Density of states near the Fermi level and mean nearest-neighbour distance of crystals that contain magnesium

r2SCAN calculations in VASP 6.6.1 gave the density of states near the Fermi level and mean nearest-neighbour distance listed here for 14 crystals that contain magnesium.

```
crystal       structure  DOS within 0.2 eV of the Fermi level (states/eV per atom)  mean nearest-neighbour distance (Å)
MgSc          CsCl type                                                       1.06                               3.1157
MgCu4S5             I-4                                                       0.72                               2.2564
MgNi4Ge           P-6m2                                                       0.61                               2.3777
MgScTaAs           Pmmn                                                       0.61                               2.6309
MgCuPBr          P4/mmm                                                       0.60                               2.5740
LuYMgOs           F-43m                                                       0.58                               3.0218
MgScInC           P-6m2                                                       0.50                               2.5040
MgNi2Sn         Heusler                                                       0.48                               2.6455
Mg3Ag2P2Te       P4/mmm                                                       0.40                               2.8039
Li6MgZn          P4/mmm                                                       0.40                               2.8266
MgAu             P4/nmm                                                       0.34                               2.7371
Mg5Au               R32                                                       0.27                               3.0056
MgZn2       cubic Laves                                                       0.21                               2.7185
Mg2CdH6           Fm-3m                                                       0.09                               2.0505
```

At the extremes of mean nearest-neighbour distance stand MgSc with 3.1157 Å and Mg2CdH6 with 2.0505 Å. The mean nearest-neighbour distance does not follow the density of states near the Fermi level in any clear way here.